Calculations with optB86b-vdW+U in VASP 6.6.1 supplied the maximum atomic spin moments for the 9 crystals of four elements listed here. Relaxation of the crystal structures preceded these calculations and was carried out with PBEsol. The column for mean atomic mass stands apart from the others, since it is obtained from the formula alone. Whether all of these crystals can be prepared is not something these calculations can settle, and several of them have so far existed only in theory.

```
crystal    structure  max. spin moment of an atom (μB)  mean atomic mass (u)
Gd4BiSbS4     P4/mmm                             6.876                 108.8
Gd4BiSbO4     P4/mmm                             6.848                 102.4
EuAlPtGe2       Imm2                             6.708                 103.9
EuAlGa2Pt       Imm2                             6.705                 102.7
ZrTiMn2O6         R3                             4.608                  34.5
KMnCuS2        I-4m2                             4.463                  44.3
Ba2MnCdO4     P4/mmm                             3.020                  63.3
MgCd2CoO4         Cm                             2.659                  46.5
Ti2AlBiO6         R3                             0.844                  42.8
```

- Crystals with a higher mean atomic mass tend, on the whole, to have a larger maximum atomic spin moment as well.
- The trend fails for MgCd2CoO4 against ZrTiMn2O6: MgCd2CoO4 leads in mean atomic mass (46.5 u against 34.5 u), but its maximum atomic spin moment is smaller (2.659 μB against 4.608 μB).
- Averaged over the 5 crystals that contain oxygen, the maximum atomic spin moment is 3.596 μB. For the remainder, the average is 6.188 μB.